Results on longitudinal speed of sound and minimum optical phonon frequency for crystals that contain antimony

For 8 crystals that contain antimony, the longitudinal speed of sound and minimum optical phonon frequency have been calculated with SevenNet-l3i5, using SevenNet 0.13.0. The results are collected in the table below.

| crystal | longitudinal speed of sound (km/s) | min. optical phonon at Γ (cm⁻¹) |
|---|---|---|
| ScAlSb2 (P4/mmm) | 3.8 | -56 |
| Zn3GaNi3Sb (Amm2) | 4.3 | 42 |
| AlIn4Sb5 (R3m) | 3.3 | 21 |
| NaSb3H2O9 (P-1) | 3.5 | 45 |
| NbFeSb (half-Heusler) | 5.5 | 148 |
| VSbSe4 (Imma) | 2.9 | -112 |
| In2SbP (R-3m) | 3.6 | 47 |
| Y2V2AlSb (Amm2) | 5.0 | 76 |

The values of minimum optical phonon frequency are bounded by those of NbFeSb and VSbSe4, at 148 cm⁻¹ and -112 cm⁻¹ respectively. Crystals with a higher longitudinal speed of sound tend to have a higher minimum optical phonon frequency as well, although the relation is not strict. This does not hold for ScAlSb2 and NaSb3H2O9. The longitudinal speed of sound is 3.8 km/s for ScAlSb2 and 3.5 km/s for NaSb3H2O9, while the minimum optical phonon frequency is -56 cm⁻¹ and 45 cm⁻¹, so the minimum optical phonon frequency of ScAlSb2 is lower.

Negative values appear in the phonon frequency table as a way of recording imaginary frequencies. A structure with such modes cannot be regarded as stable in this form.